Using Quantum ESPRESSO 7.5, we computed the volume per atom, formation energy and lattice parameter b of 7 crystals of space group Cmm2 that contain nitrogen at the PBEsol level. The results are listed in the table.

| crystal | volume per atom (Å³) | formation energy (eV/atom) | b (Å) |
|---|---|---|---|
| AlGa3P2N2 | 15.218 | -0.3947 | 7.04 |
| MnCrN2F2 | 10.547 | -0.9788 | 7.04 |
| AlGa3Sb2N2 | 18.388 | -0.0564 | 8.04 |
| AlGa3As2N2 | 16.206 | -0.2569 | 7.19 |
| Zn3Al2Ge3N8 | 11.291 | -0.4311 | 6.37 |
| Ga3In5N8 | 13.790 | -0.2098 | 6.77 |
| Sc3In5N8 | 14.913 | -0.6658 | 6.99 |

In general, the volume per atom increases with the lattice parameter b, so that a larger lattice parameter b mostly goes along with a larger volume per atom. Comparing MnCrN2F2 and Ga3In5N8 shows a deviation from this behaviour, since MnCrN2F2 combines a larger lattice parameter b (7.04 Å against 6.77 Å) with a volume per atom that is smaller (10.547 Å³ against 13.790 Å³). Although the lattice parameter b is almost identical for MnCrN2F2 (7.04 Å) and Sc3In5N8 (6.99 Å), the volume per atom differs markedly, at 10.547 Å³ and 14.913 Å³, respectively.